For 13 crystals of space group P3m1, the minimum direct gaps were computed with rSCAN, using GPAW 26.7.0. The results are given in the table. Before these calculations, the structures were relaxed with a different method, r2SCAN. The mean atomic mass is included for reference. It is fixed by the formula, not computed.

```
crystal,mean atomic mass (u),minimum direct gap (eV)
SiGe2,57.8,1.052
YAgTe2,113.0,1.966
Zn3TeS2,64.6,0.736
SrGaGeH,57.7,0.965
Al2GaAsP2,43.4,2.045
ZnCdTe2,108.2,1.206
HfSiC2,57.6,1.544
YAgSe2,88.7,2.160
SiC5,14.7,3.673
Si5Sn,43.2,0.676
YAgS2,65.2,2.673
AlInSbP,73.6,0.400
CdZnS2,60.5,1.752
```

We see no clear trend connecting the minimum direct gap to the mean atomic mass here. The 3 crystals that contain yttrium have a mean minimum direct gap of 2.266 eV, compared with 1.405 eV for the others. Although the mean atomic mass of Zn3TeS2 (64.6 u) is close to that of YAgS2 (65.2 u), their minimum direct gaps differ clearly, at 0.736 eV and 2.673 eV. The series YAgS2 2.673 eV, YAgSe2 2.160 eV, YAgTe2 1.966 eV replaces one element by the next one down its group each time. The minimum direct gap goes down at each step. Keep in mind that these calculations say nothing about whether each crystal can be made. Some of them are known only from calculations.